Listed below are the band gap, effective electron mass and effective hole mass of 12 crystals that contain selenium, as calculated with r2SCAN in VASP. For the geometry, we used structures that had already been relaxed with PBEsol. Keep in mind that the mean atomic mass comes from the chemical formula, not from the calculations.

| crystal | mean atomic mass (u) | band gap (eV) | electron mass (mₑ) | hole mass (mₑ) |
|---|---|---|---|---|
| Cs2TiCu2Se4 (P4_2/mcm) | 84.1 | 1.55 | 0.821 | 1.0 |
| Cd2PbSeS2 (P3m1) | 95.9 | 1.45 | 0.758 | 0.6 |
| Mg3ZnSe4 (R-3m) | 56.8 | 1.43 | 0.283 | 0.6 |
| CsSb2Se4 (P-1) | 98.9 | 1.04 | 0.540 | 0.6 |
| MgSe (wurtzite) | 51.6 | 3.35 | 0.218 | 0.6 |
| Al3GaSe6 (R3) | 62.4 | 1.24 | 0.108 | 0.5 |
| MgZnSe2 (Pmc2_1) | 61.9 | 2.54 | 0.178 | 0.5 |
| Zn3Pb2SeS4 (R3m) | 81.8 | 0.58 | 0.964 | 0.4 |
| Ga2Tl2Te3Se (Pma2) | 126.2 | 0.40 | 0.155 | 0.4 |
| GaInCdSe4 (I-4) | 87.5 | 1.61 | 0.146 | 0.3 |
| Mg8Hg4Te7Se4S (P3m1) | 93.2 | 0.71 | 0.093 | 0.2 |
| CaPb3Se4 (Pm-3m) | 122.2 | 0.58 | 0.139 | 0.1 |

In most cases, the crystal with the larger effective electron mass also has the larger effective hole mass. An exception: Zn3Pb2SeS4 has an effective electron mass of 0.964 mₑ and MgSe one of 0.218 mₑ, so the effective electron mass of Zn3Pb2SeS4 is larger. Even so, the effective hole mass of Zn3Pb2SeS4 (0.4 mₑ) is smaller than that of MgSe (0.6 mₑ). The 3 crystals that contain lead have a mean effective electron mass of 0.620 mₑ, while the others average 0.282 mₑ. Whether all of these crystals can be made is not something these calculations answer. A few of them are known only on paper.